## Crystals of space group I4/mcm that contain copper: mean nearest-neighbour distance, lattice parameter c and density of states near the Fermi level

GPAW was used with PBEsol to calculate the mean nearest-neighbour distance, lattice parameter c and density of states near the Fermi level of the 9 crystals of space group I4/mcm that contain copper tabulated below.

```json
[
  {"crystal": "CuRh2", "mean nearest-neighbour distance (Å)": 2.421, "c (Å)": 4.5115, "DOS within 0.2 eV of the Fermi level (states/eV per atom)": 1.54},
  {"crystal": "CuPt2", "mean nearest-neighbour distance (Å)": 2.480, "c (Å)": 4.5801, "DOS within 0.2 eV of the Fermi level (states/eV per atom)": 1.07},
  {"crystal": "CuIr2", "mean nearest-neighbour distance (Å)": 2.391, "c (Å)": 4.3241, "DOS within 0.2 eV of the Fermi level (states/eV per atom)": 1.41},
  {"crystal": "Zr2Cu", "mean nearest-neighbour distance (Å)": 2.693, "c (Å)": 4.9527, "DOS within 0.2 eV of the Fermi level (states/eV per atom)": 1.27},
  {"crystal": "Co2Cu", "mean nearest-neighbour distance (Å)": 2.228, "c (Å)": 4.4870, "DOS within 0.2 eV of the Fermi level (states/eV per atom)": 1.09},
  {"crystal": "CuRu2", "mean nearest-neighbour distance (Å)": 2.341, "c (Å)": 4.4320, "DOS within 0.2 eV of the Fermi level (states/eV per atom)": 1.10},
  {"crystal": "In2Cu", "mean nearest-neighbour distance (Å)": 2.746, "c (Å)": 5.3032, "DOS within 0.2 eV of the Fermi level (states/eV per atom)": 0.36},
  {"crystal": "Al2Cu", "mean nearest-neighbour distance (Å)": 2.512, "c (Å)": 4.7995, "DOS within 0.2 eV of the Fermi level (states/eV per atom)": 0.34},
  {"crystal": "CuGe2", "mean nearest-neighbour distance (Å)": 2.594, "c (Å)": 5.0292, "DOS within 0.2 eV of the Fermi level (states/eV per atom)": 0.35}
]
```

- There is a broad tendency for a larger mean nearest-neighbour distance to go with a larger lattice parameter c.
- The trend does not hold for CuIr2 and Co2Cu. Although CuIr2 has the larger mean nearest-neighbour distance of the two (2.391 Å versus 2.228 Å), its lattice parameter c of 4.3241 Å is smaller than that of Co2Cu (4.4870 Å).
- The largest lattice parameter c in the table belongs to In2Cu (5.3032 Å), and the smallest to CuIr2 (4.3241 Å).